We calculated the densities of 10 crystals of space group P6_3/mmc with PBE+D3(BJ), using VASP 6.6.1. The table collects the results. Mean atomic mass is given for reference. It is determined by the formula, not computed.

```
crystal  mean atomic mass (u)  density (g/cm³)
Li                       6.94              0.6
K                       39.10              0.9
ZrP                     61.10              5.6
Hg                     200.59             12.9
Pb                     207.20             11.3
Ge                      72.63              5.7
BaSn3                  123.37              6.6
Zr                      91.22              6.8
La                     138.91              6.7
Rh                     102.91             12.5
```

Crystals with a higher mean atomic mass mostly have a higher density too. Zr and BaSn3 are one counterexample. The mean atomic mass of BaSn3 (123.37 u) is higher than that of Zr (91.22 u), but the density of BaSn3 (6.6 g/cm³) is lower than that of Zr (6.8 g/cm³).

La against Rh is another exception. La has the higher mean atomic mass, 138.91 u against 102.91 u, yet its density is lower: 6.7 g/cm³ against 12.5 g/cm³. Why is La less dense than Rh when its atoms are heavier? Density is mean atomic mass divided by volume per atom, and the volume per atom of La is 34.46 Å³, against 13.66 Å³ for Rh. That larger volume decides it. The density ranges from 0.6 g/cm³ for Li up to 12.9 g/cm³ for Hg.